I calculated the mean nearest-neighbour distance and surface energy of 17 films that contain bismuth with PET-MAD-S 1.6, using UPET, and collected the results in the following table.

\begin{tabular}{lrrrr}
\hline
crystal & crystal structure & film & mean nearest-neighbour distance (Å) & surface energy (J/m²) \\
\hline
SrLaBi(100) & I4/mmm & 9.8 Å & 3.35 & 0.666 \\
LaBi(001) & rock salt & 16.6 Å & 3.27 & 0.497 \\
InBi(10-10) & NiAs type & 7.2 Å & 3.05 & 0.261 \\
Ba3BiN(10-10) & P6\_3/mmc & 6.7 Å & 2.85 & 0.422 \\
GaInBi2(11-20) & R-3m & 4.3 Å & 2.82 & 0.278 \\
TlBiCl4(010) & Cmmm & 5.1 Å & 2.79 & 0.057 \\
PdBi(11-20) & NiAs type & 8.6 Å & 2.77 & 0.789 \\
BiSI(010) & Pnma & 6.2 Å & 2.71 & 0.415 \\
AlWBi(100) & I4mm & 8.8 Å & 2.68 & 1.464 \\
CuAuSnBi(11-20) & P3m1 & 8.9 Å & 2.68 & 0.690 \\
MgCuBi(110) & half-Heusler & 6.7 Å & 2.68 & 0.740 \\
In2BiP(11-20) & R3m & 8.8 Å & 2.64 & 0.361 \\
CdSnBiP(11-20) & R3m & 4.5 Å & 2.57 & 0.421 \\
GaInBiAs(11-20) & R3m & 8.9 Å & 2.56 & 0.452 \\
AgBiS(010) & Pnma & 4.4 Å & 2.46 & 0.307 \\
AlBBiAs(11-20) & R3m & 5.9 Å & 2.17 & 0.664 \\
Bi2O3(001) & Pccn & 11.2 Å & 2.11 & 1.014 \\
\hline
\end{tabular}

Sorting the crystals by surface energy did not bring them into any recognisable order of mean nearest-neighbour distance. For SrLaBi(100) and AlBBiAs(11-20), the surface energy was nearly equal, 0.666 J/m² against 0.664 J/m², yet the mean nearest-neighbour distance differed clearly, 3.35 Å against 2.17 Å.